For this exercise I calculated the density, mean nearest-neighbour distance and formation energy of 15 crystals that contain tin with PBE+D3, running CP2K, and collected the results in the table below. Unlike the other columns, the mean atomic mass needs no calculation beyond the formula.

```json
[
  {"crystal": "SiGeSn2O8 (P1)", "density (g/cm³)": 3.60, "mean nearest-neighbour distance (Å)": 1.80, "formation energy (eV/atom)": -1.601, "mean atomic mass (u)": 39},
  {"crystal": "Sn3N4 (P6_3/m)", "density (g/cm³)": 5.68, "mean nearest-neighbour distance (Å)": 2.05, "formation energy (eV/atom)": 0.384, "mean atomic mass (u)": 59},
  {"crystal": "Ge7Sn (Cm)", "density (g/cm³)": 5.13, "mean nearest-neighbour distance (Å)": 2.51, "formation energy (eV/atom)": 0.029, "mean atomic mass (u)": 78},
  {"crystal": "Si2GeSnSe8 (Pmmm)", "density (g/cm³)": 5.06, "mean nearest-neighbour distance (Å)": 2.52, "formation energy (eV/atom)": -0.009, "mean atomic mass (u)": 73},
  {"crystal": "SnS2 (P6_3mc)", "density (g/cm³)": 4.36, "mean nearest-neighbour distance (Å)": 2.61, "formation energy (eV/atom)": -0.426, "mean atomic mass (u)": 61},
  {"crystal": "Sn3SeS5 (P3m1)", "density (g/cm³)": 4.60, "mean nearest-neighbour distance (Å)": 2.63, "formation energy (eV/atom)": -0.413, "mean atomic mass (u)": 66},
  {"crystal": "Li2Ag2Sn2SbAs3 (Fmm2)", "density (g/cm³)": 5.61, "mean nearest-neighbour distance (Å)": 2.65, "formation energy (eV/atom)": -0.160, "mean atomic mass (u)": 81},
  {"crystal": "CuAuSn2 (Pnnm)", "density (g/cm³)": 9.82, "mean nearest-neighbour distance (Å)": 2.70, "formation energy (eV/atom)": -0.061, "mean atomic mass (u)": 124},
  {"crystal": "SnSe2 (CdI2 type)", "density (g/cm³)": 5.69, "mean nearest-neighbour distance (Å)": 2.76, "formation energy (eV/atom)": -0.339, "mean atomic mass (u)": 92},
  {"crystal": "Sr6GeSnO2 (Pmma)", "density (g/cm³)": 4.65, "mean nearest-neighbour distance (Å)": 2.76, "formation energy (eV/atom)": -1.496, "mean atomic mass (u)": 75},
  {"crystal": "InSn2 (P2)", "density (g/cm³)": 6.88, "mean nearest-neighbour distance (Å)": 3.08, "formation energy (eV/atom)": 0.051, "mean atomic mass (u)": 117},
  {"crystal": "Sn2Sb (P2)", "density (g/cm³)": 6.88, "mean nearest-neighbour distance (Å)": 3.10, "formation energy (eV/atom)": 0.074, "mean atomic mass (u)": 120},
  {"crystal": "Sn2Pb (P2)", "density (g/cm³)": 8.16, "mean nearest-neighbour distance (Å)": 3.13, "formation energy (eV/atom)": 0.072, "mean atomic mass (u)": 148},
  {"crystal": "ZnSn3 (P6_3/mmc)", "density (g/cm³)": 6.94, "mean nearest-neighbour distance (Å)": 3.23, "formation energy (eV/atom)": 0.108, "mean atomic mass (u)": 105},
  {"crystal": "SnBi4 (I4/mmm)", "density (g/cm³)": 10.20, "mean nearest-neighbour distance (Å)": 3.41, "formation energy (eV/atom)": 0.145, "mean atomic mass (u)": 191}
]
```

I see a tendency for formation energy and density to go up together, with some exceptions. Compare Sn3N4 with CuAuSn2: with formation energy values of 0.384 eV/atom and -0.061 eV/atom, the formation energy of Sn3N4 is higher. Its density, however, is lower, at 5.68 g/cm³ against 9.82 g/cm³. The formation energy ranges from -1.601 eV/atom for SiGeSn2O8 up to 0.384 eV/atom for Sn3N4.